Point defects in crystals that contain tin: calculated density of states near the Fermi level and change in volume per atom

For 9 point defects in crystals that contain tin, the density of states near the Fermi level and change in volume per atom were calculated with r2SCAN, using GPAW 26.7.0. The results are given in the following table.

```
crystal      crystal structure    defect  DOS within 0.4 eV of the Fermi level (states/eV per atom)  change in volume (%)
Pt2Sn3                P6_3/mmc  16.7% Ga                                                       0.29                 −3.56
Au5Sn                      R32    20% Pd                                                       0.32                 −2.99
Zr2SnC                P6_3/mmc  12.5% Ge                                                       0.34                 −0.92
Ge3Sn                      R3m   8.33% P                                                       0.16                  0.14
Si3Ge4Sn3C2               Pmm2    25% As                                                       0.24                  0.82
Hf2SnC                P6_3/mmc    25% Pb                                                       0.34                  0.89
Si5Ge3Sn3C5                 Pm     20% B                                                       0.09                  1.33
CaSnPb2                 P4/mmm    25% Sr                                                       0.40                  1.35
Si5Sn3                    P3m1    20% Al                                                       0.21                  2.69
```

The values in the table gave no indication that the density of states near the Fermi level depended on the change in volume per atom in a systematic way. With values of change in volume per atom of 1.33 % and 1.35 %, Si5Ge3Sn3C5 with 20% B and CaSnPb2 with 25% Sr were almost alike in this respect, yet their density of states near the Fermi level was clearly different: 0.09 states/eV per atom for Si5Ge3Sn3C5 with 20% B and 0.40 states/eV per atom for CaSnPb2 with 25% Sr. For the rest of the table the mean change in volume per atom was −0.85 %, whereas for the 3 crystals that contain silicon it was 1.61 %.